Computed mean nearest-neighbour distance, formation energy and density of selected crystals that contain boron

Calculated values of mean nearest-neighbour distance, formation energy and density for 13 crystals that contain boron follow. Method: PET-OMAD-S. Program: UPET. The mean atomic mass is not a calculated result. It follows from the formula.

```
crystal     structure  mean nearest-neighbour distance (Å)  mean atomic mass (u)  formation energy (eV/atom)  density (g/cm³)
In4BSb4As        R-3m                                 2.80                103.21                        0.22             7.17
GaIn2BAs4         I-4                                 2.28                 76.23                       -0.10             5.66
In4B2AsP5          Cm                                 2.18                 59.22                       -0.07             4.85
In5BN6           P3m1                                 2.01                 55.75                        0.10             6.60
In2B3As2P3        R3m                                 2.14                 50.48                        0.06             5.00
BAs         NiAs type                                 2.31                 42.87                        0.94             5.74
ScAlGaBP4          Pm                                 2.18                 34.55                       -0.41             3.12
AlInBN3          P3m1                                 1.76                 32.44                       -0.46             5.14
GaB2AsN2         P3m1                                 1.65                 32.38                       -0.27             5.22
Al2GaB5N8          Pm                                 1.62                 18.11                       -0.96             3.92
NaB          P6_3/mmc                                 2.14                 16.90                        0.16             1.88
B6PN5            P31m                                 1.61                 13.82                       -0.89             3.38
LiBC5            Amm2                                 1.58                 11.11                       -0.14             2.04
```

- Range of the density: from 1.88 g/cm³ for NaB to 7.17 g/cm³ for In4BSb4As.
- A higher mean atomic mass mostly goes with a higher density in this table.
- Compare In4B2AsP5 and BAs: mean atomic mass 59.22 u against 42.87 u, density 4.85 g/cm³ against 5.74 g/cm³. Despite the higher mean atomic mass, In4B2AsP5 has the lower density.
- In4B2AsP5 is the less dense of the two although its atoms are heavier. The reason is the volume per atom: 20.297 Å³ for In4B2AsP5 against 12.398 Å³ for BAs.